For 9 crystals that contain nitrogen, the density, effective electron mass and minimum direct gap were calculated with PBE using CP2K 2026.2. The results are tabulated below.

| crystal | structure | density (g/cm³) | electron mass (mₑ) | minimum direct gap (eV) |
|---|---|---|---|---|
| RbMgScN2 | P-4m2 | 2.929 | 0.376 | 2.2 |
| AlBN2 | P-4m2 | 3.334 | 0.416 | 3.1 |
| AlGaBN3 | P3m1 | 4.348 | 0.407 | 3.2 |
| ScAl2InN4 | P-42m | 4.359 | 0.261 | 2.5 |
| Al2InN3 | Cm | 4.709 | 0.222 | 1.6 |
| YSc3GaN5 | Cm | 5.034 | 0.301 | 1.2 |
| YAlIn2N4 | Pm | 5.502 | 0.138 | 0.9 |
| Sc3In2N5 | I4/mmm | 5.911 | 0.269 | 0.4 |
| YScInN3 | Imm2 | 6.095 | 0.395 | 1.5 |

The density was highest for YScInN3 (6.095 g/cm³) and lowest for RbMgScN2 (2.929 g/cm³). The table showed a tendency for the minimum direct gap to be smaller in crystals whose density was higher. Against this tendency, the minimum direct gap of AlGaBN3 (3.2 eV) was larger than that of RbMgScN2 (2.2 eV), even though AlGaBN3 had the higher density (4.348 g/cm³ against 2.929 g/cm³). The 5 crystals that contain indium had a mean density of 5.315 g/cm³. The others had a mean of 3.911 g/cm³.